**Calculated band gap, electron affinity and ionisation energy of films that contain copper**

Listed are 9 films that contain copper with their band gap, electron affinity and ionisation energy, as calculated with HSE06 in VASP 6.6.1. The crystal structures were relaxed beforehand with r2SCAN.

```
crystal          crystal structure    film  band gap (eV)  electron affinity (eV)  ionisation energy (eV)
Cu2O(311)                    Pn-3m   3.8 Å            1.6                    3.93                     5.5
CuI(110)               zinc blende   8.4 Å            3.0                    2.56                     5.6
InCd2CuS4(100)               I-42m   8.5 Å            2.0                    3.65                     5.6
Cu2SiSe3(010)                   Cc  11.6 Å            1.1                    4.72                     5.9
LaCuSeO(100)                P4/nmm   6.0 Å            1.9                    2.02                     3.9
In2CuAsSe2(100)              I-4m2   4.2 Å            1.4                    3.98                     5.4
CuSiAsS(11-20)                 R3m   7.5 Å            1.3                    4.54                     5.8
TlCuSe2(110)                 I-42d   8.3 Å            0.7                    4.69                     5.4
CuBr(110)              zinc blende   6.1 Å            2.5                    3.87                     6.3
```

The electron affinity ranges from 2.02 eV for LaCuSeO(100) to 4.72 eV for Cu2SiSe3(010). Band gap and electron affinity tend to move in opposite directions, a larger band gap mostly going with a smaller electron affinity. CuBr(110) departs from this: its band gap is larger than that of LaCuSeO(100) (2.5 eV against 1.9 eV), yet its electron affinity is larger (3.87 eV against 2.02 eV).